Listed below are 11 crystals of space group I-4m2 together with their Poisson's ratio, estimated Vickers hardness and elastic constant C44, each obtained from a PBE calculation in the unnamed code.

```
crystal   Poisson's ratio  estimated Vickers hardness (GPa)  C44 (GPa)
Si4SnC5              0.18                             23.14      188.6
AlGa4P5              0.23                              7.60       63.4
Si4Ge5Sn             0.21                              7.35       57.9
Al3As2P              0.26                              6.37       54.0
AlGa4As5             0.23                              6.13       51.1
Ga3SbAs2             0.23                              5.29       43.5
AlGa4Sb5             0.24                              4.36       36.0
In3AsN2              0.35                              4.18       36.7
GaIn4As5             0.27                              4.08       35.1
In3Sb2As             0.28                              3.10       26.5
GaIn4Sb5             0.27                              3.08       26.2
```

On balance, a higher elastic constant C44 goes with a higher estimated Vickers hardness in this set. An exception is In3AsN2 compared with AlGa4Sb5: although the elastic constant C44 of In3AsN2 is higher (36.7 GPa against 36.0 GPa), its estimated Vickers hardness is lower (4.18 GPa against 4.36 GPa). The elastic constant C44 decreases steadily through the series AlGa4P5 63.4 GPa, AlGa4As5 51.1 GPa, AlGa4Sb5 36.0 GPa, which differs only in one element taken from successive rows of the same group.